### Maximum gap near the Fermi level and distance to the site's neighbours for germanium-doped crystals

Calculated values (r2SCAN+rVV10, the unnamed code) of the maximum gap near the Fermi level and distance to the site's neighbours are listed for 14 germanium-doped crystals.

| crystal | crystal structure | defect | max. gap near the Fermi level (eV) | mean distance to neighbours (Å) |
|---|---|---|---|---|
| YAlO3 | Pnma | Ge-doped, cell of 40 atoms | 4.08 | 2.031 |
| SiS2 | Ibam | Ge-doped, cell of 48 atoms | 2.83 | 2.216 |
| ScGa2InO6 | P-3m1 | Ge-doped, cell of 30 atoms | 2.54 | 1.866 |
| SnS2 | CdI2 type | Ge-doped, cell of 27 atoms | 1.63 | 2.448 |
| BaSnO3 | cubic perovskite | Ge-doped, cell of 40 atoms | 1.43 | 1.956 |
| Al3As2P | P3m1 | Ge-doped, cell of 24 atoms | 1.38 | 2.453 |
| BeS | zinc blende | Ge-doped, cell of 54 atoms | 1.30 | 2.266 |
| ZnTe | wurtzite | Ge-doped, cell of 36 atoms | 1.15 | 2.849 |
| BaLiP | P-62m | Ge-doped, cell of 27 atoms | 1.15 | 3.051 |
| Al4TeSeS2 | P3m1 | Ge-doped, cell of 32 atoms | 0.81 | 2.598 |
| ZrS2 | CdI2 type | Ge-doped, cell of 27 atoms | 0.47 | 2.822 |
| Bi4Sb2Te8S | C2/m | Ge-doped, cell of 30 atoms | 0.47 | 3.038 |
| Sn2Sb2Te4S | P-3m1 | Ge-doped, cell of 36 atoms | 0.25 | 3.036 |
| Sb2Te2Se | R-3m | Ge-doped, cell of 35 atoms | 0.25 | 2.938 |

Maximum gap near the Fermi level and distance to the site's neighbours mostly run opposite: a larger maximum gap near the Fermi level usually means a smaller distance to the site's neighbours. An exception: the maximum gap near the Fermi level of Ge-doped BaLiP is larger than that of Ge-doped ZrS2 (1.15 eV against 0.47 eV), but its distance to the site's neighbours is larger (3.051 Å against 2.822 Å). A further counterexample is Ge-doped YAlO3 compared with Ge-doped ScGa2InO6. Its maximum gap near the Fermi level is larger (4.08 eV against 2.54 eV), and its distance to the site's neighbours is nevertheless larger (2.031 Å against 1.866 Å). For the 3 crystals that contain oxygen, the maximum gap near the Fermi level averages 2.68 eV. For the remaining crystals it averages 1.06 eV.